Calculated density of states near the Fermi level, formation energy and lattice parameter a of crystals of space group P-6m2 that contain chlorine

For 6 crystals of space group P-6m2 that contain chlorine, the table shows the density of states near the Fermi level, formation energy and lattice parameter a. These were obtained from LDA calculations in SIESTA 5.4.2.

| crystal | DOS within 0.2 eV of the Fermi level (states/eV per atom) | formation energy (eV/atom) | a (Å) |
|---|---|---|---|
| ReMoP2Cl2 | 0.82 | 0.00 | 2.97 |
| WPCl | 0.64 | −0.18 | 2.99 |
| NbSbP2Cl2 | 0.46 | −0.30 | 3.19 |
| WMoP2Cl2 | 0.73 | −0.38 | 3.01 |
| TaAsCl | 0.47 | −0.68 | 3.06 |
| Na2NCl | 0.28 | −1.14 | 3.80 |

Most crystals with a larger lattice parameter a have a lower density of states near the Fermi level. The rule is not strict. WMoP2Cl2 does not fit the pattern when set beside WPCl. Its lattice parameter a is larger (3.01 Å against 2.99 Å). Its density of states near the Fermi level is higher (0.73 states/eV per atom against 0.64 states/eV per atom). The lattice parameter a of Na2NCl is 3.80 Å, the largest in the table. The lattice parameter a of ReMoP2Cl2 is 2.97 Å, the smallest. Whether each crystal can be made is not settled by such calculations. Some of them exist only on paper.